Computed values of minimum optical phonon frequency, maximum zone-centre phonon frequency without LO shift and band gap for crystals of four elements

The table below lists the minimum optical phonon frequency, maximum zone-centre phonon frequency without LO shift and band gap of 8 crystals of four elements, as calculated with PBE in GPAW.

| crystal | min. optical phonon at Γ (cm⁻¹) | max. phonon at Γ, no LO shift (cm⁻¹) | band gap (eV) |
|---|---|---|---|
| Rb2KScH6 (Fm-3m) | -103.1 | 1396.16 | 2.96 |
| K2CdSiSe4 (I-4) | 36.0 | 394.71 | 1.97 |
| Li4InAg3S4 (P-43m) | 17.4 | 307.91 | 1.01 |
| Ca4SeCI2 (C2/m) | 57.5 | 417.86 | 0.91 |
| CdHgPCl (Pmm2) | 51.2 | 361.75 | 0.91 |
| AlTlAsP (Pmm2) | 60.2 | 383.91 | 0.00 |
| Si2GeSnC2 (P3m1) | 72.9 | 755.56 | 0.00 |
| ZnCuSeS (P3m1) | 62.4 | 282.08 | 0.00 |

The band gap and the minimum optical phonon frequency are seen to move in opposite directions in most cases, so that crystals with a larger band gap tend to show a lower minimum optical phonon frequency. If K2CdSiSe4 is compared with Li4InAg3S4, the tendency is seen to be reversed. The band gap of K2CdSiSe4 (1.97 eV) is larger than that of Li4InAg3S4 (1.01 eV), whereas its minimum optical phonon frequency (36.0 cm⁻¹) is higher than that of Li4InAg3S4 (17.4 cm⁻¹). Band gaps obtained with PBE tend to fall below the measured values. It should be observed that the negative entries in the phonon table stand for imaginary frequencies. Their presence means that the structure is unstable in this form.